Below are r2SCAN results for 6 films with (110) faces that contain arsenic. The calculations were run in GPAW and give the minimum direct gap, electron affinity and ionisation energy of each crystal. The atomic positions and cell shapes were taken from a prior PBEsol relaxation.

```
crystal	crystal structure	film	minimum direct gap (eV)	electron affinity (eV)	ionisation energy (eV)
In2SbAs(110)	–	9 Å, Sb at the surface	0.953	3.745	4.64
CdGeAs2(110)	I-42d	12.6 Å	1.017	4.415	5.21
InAs(110)	–	9 Å, As at the surface	1.181	3.952	5.13
Al7Sb2As5(110)	–	14 Å, Sb at the surface	1.230	4.424	4.94
AlAs(110)	zinc blende	16.1 Å	1.920	4.322	5.64
GaAs(110)	zinc blende	4.0 Å	2.082	3.617	5.49
```

Sorting by ionisation energy roughly sorts the crystals by minimum direct gap as well. Where the ionisation energy is higher, the minimum direct gap is usually larger. Compare CdGeAs2(110) with Al7Sb2As5(110). The ionisation energy is 5.21 eV for CdGeAs2(110) and 4.94 eV for Al7Sb2As5(110). The minimum direct gap, however, is 1.017 eV for CdGeAs2(110) and 1.230 eV for Al7Sb2As5(110), so that of CdGeAs2(110) is smaller.